**Crystals of space group Pmm2 compared by shear modulus and Debye temperature**

The 13 crystals of space group Pmm2 in the table below are compared by their shear modulus and Debye temperature. Every entry is a calculated value, obtained with MACE-MPA-0 as implemented in MACE.

```json
[
  {"crystal": "Ga6Bi5Sb", "shear modulus (GPa)": 18.84, "elastic Debye temperature (K)": 174},
  {"crystal": "NbPtIrW", "shear modulus (GPa)": 126.59, "elastic Debye temperature (K)": 357},
  {"crystal": "Fe2Ni2PdPt3", "shear modulus (GPa)": 89.59, "elastic Debye temperature (K)": 353},
  {"crystal": "NbCrSiC", "shear modulus (GPa)": 63.75, "elastic Debye temperature (K)": 464},
  {"crystal": "SrCaSn2O6", "shear modulus (GPa)": 70.07, "elastic Debye temperature (K)": 491},
  {"crystal": "CuRu3", "shear modulus (GPa)": 113.14, "elastic Debye temperature (K)": 443},
  {"crystal": "In4SbAsN2", "shear modulus (GPa)": 16.59, "elastic Debye temperature (K)": 194},
  {"crystal": "VMoN2", "shear modulus (GPa)": 146.77, "elastic Debye temperature (K)": 687},
  {"crystal": "KLaSn2O6", "shear modulus (GPa)": 81.99, "elastic Debye temperature (K)": 504},
  {"crystal": "SrHgPI", "shear modulus (GPa)": 12.24, "elastic Debye temperature (K)": 155},
  {"crystal": "TaCd2SbAs4", "shear modulus (GPa)": 7.32, "elastic Debye temperature (K)": 122},
  {"crystal": "GaTlAsP", "shear modulus (GPa)": 20.83, "elastic Debye temperature (K)": 209},
  {"crystal": "Cu3Ir", "shear modulus (GPa)": 55.38, "elastic Debye temperature (K)": 302}
]
```

- A higher Debye temperature usually goes along with a higher shear modulus, although the pattern is not strict.
- One departure from the rule concerns NbCrSiC and Fe2Ni2PdPt3. Although NbCrSiC has the higher Debye temperature (464 K, compared with 353 K), its shear modulus of 63.75 GPa is lower than the 89.59 GPa of Fe2Ni2PdPt3.
- The comparison of SrCaSn2O6 with NbPtIrW yields a further exception. Here SrCaSn2O6 shows the higher Debye temperature, 491 K against 357 K for NbPtIrW, and still its shear modulus is lower, namely 70.07 GPa rather than 126.59 GPa.
- For the 3 members of the table that contain antimony, the mean shear modulus comes to 14.25 GPa. The other crystals reach a mean of 78.03 GPa.